The table below lists the maximum gap near the Fermi level and maximum atomic spin moment of 9 point defects in crystals that contain magnesium, which I calculated with TPSS in VASP 6.6.1. Before these calculations, the structures had been relaxed with another method, namely r2SCAN.

| crystal | crystal structure | defect | max. gap near the Fermi level (eV) | max. spin moment of an atom (μB) |
|---|---|---|---|---|
| RbMgBO3 | P6_3/mmc | Si-doped, cell of 36 atoms | 1.647 | 0.24 |
| MgSe | wurtzite | Mg vacancy, cell of 35 atoms | 2.630 | 0.25 |
| MgSiAs2 | I-42d | Ge-doped, cell of 32 atoms | 0.633 | 0.28 |
| Mg2SeS | P3m1 | As-doped, cell of 32 atoms | 2.032 | 0.31 |
| Na2MgSe2 | Ibam | As-doped, cell of 30 atoms | 1.436 | 0.32 |
| Mg4ZnHgSe2S4 | Cm | Bi-doped, cell of 24 atoms | 0.535 | 0.34 |
| MgV2O6 | C2/m | Mg-on-V antisite, cell of 27 atoms | 1.474 | 0.40 |
| CsMgCl3 | P6_3/mmc | S-doped, cell of 30 atoms | 4.131 | 0.50 |
| MgSiN2 | Pna2_1 | Mn-doped, cell of 32 atoms | 2.305 | 4.22 |

Knowing the maximum gap near the Fermi level of a crystal in this table tells us little about its maximum atomic spin moment.